**Work function and density of states near the Fermi level of films that contain niobium**

The values in the following table are work function and density of states near the Fermi level for 13 films that contain niobium, all computed with r2SCAN+SOC in the unnamed plane-wave code. These calculations start from structures relaxed earlier with PBEsol.

```
crystal            crystal structure                     film  work function (eV)  DOS within 0.2 eV of the Fermi level (states/eV per atom)
TaNbC2(10-10)                  P-3m1                    8.1 Å                4.60                                                       0.33
Zr3Nb2C5(110)                      –   8 Å, Nb at the surface                4.20                                                       0.38
TiNbSi4(110)                    F222                    6.2 Å                4.20                                                       0.57
Nb4CN2(100)                    I-4m2                    4.4 Å                3.22                                                       0.55
Zr2NbC2N(10-10)                P-3m1                   11.2 Å                3.67                                                       0.35
TaNbAsP(010)                    Imm2                   10.2 Å                4.69                                                       0.48
Ta2NbSi3C6(11-20)                  –  10 Å, Nb at the surface                3.90                                                       0.21
HfTi2NbN4(010)                  C2/m                    4.6 Å                3.33                                                       0.62
NbVN2(110)                    Cmc2_1                    7.9 Å                2.79                                                       0.57
TaNbN(11-20)                    P3m1                    6.2 Å                3.61                                                       0.64
NbAlMo(11-20)                   P3m1                    4.5 Å                4.41                                                       1.01
TaNbN2(11-20)                  P-6m2                    5.9 Å                3.91                                                       0.52
NbMoAs2(10-10)                 P-3m1                    5.8 Å                4.64                                                       0.83
```

Density of states near the Fermi level and work function do not appear to be connected in any clear way here. Of all entries, NbAlMo(11-20) shows the highest density of states near the Fermi level (1.01 states/eV per atom) and Ta2NbSi3C6(11-20) the lowest (0.21 states/eV per atom).